## Table of ionisation energy and band gap for films with (010) faces

Each row gives one of 14 films with (010) faces. The columns hold the ionisation energy and band gap, as calculated with SCAN in VASP 6.6.1. Structures were relaxed beforehand with PBEsol.

```
crystal          crystal structure              film  ionisation energy (eV)  band gap (eV)
TiO2(010)                     Pbcn            11.0 Å                     7.5           2.99
BaS2(010)                     C2/c             9.4 Å                     4.6           2.19
Sc3AlN4(010)                P2_1/m             6.2 Å                     3.8           1.49
CaH2(010)                     Pnma             7.1 Å                     4.6           3.57
Rb2S(010)                     Pnma             7.6 Å                     2.9           1.78
Al2In3SbP4(010)                 Cm             8.2 Å                     5.5           1.50
Na2Zn2S3(010)               P2_1/c             3.5 Å                     5.0           3.09
HfO2(010)                   P2_1/c            10.3 Å                     3.8           2.23
ZnCd2SeS2(010)                Imm2            12.2 Å                     6.0           1.87
CsI3(010)                     Pnma            13.6 Å                     5.9           2.11
NaLiSb2Se4(010)                 Cm            11.5 Å                     4.9           0.48
GaIn4AsP4(010)                  Cm             6.2 Å                     5.4           0.76
SiGe(010)                     Imm2  12.9 Å, H-capped                     4.6           0.68
GaInN2(010)                     Cm             8.4 Å                     5.7           1.02
```

No clear link between band gap and ionisation energy appears here. TiO2(010) has the highest ionisation energy in the table, at 7.5 eV. Rb2S(010) has the lowest, at 2.9 eV.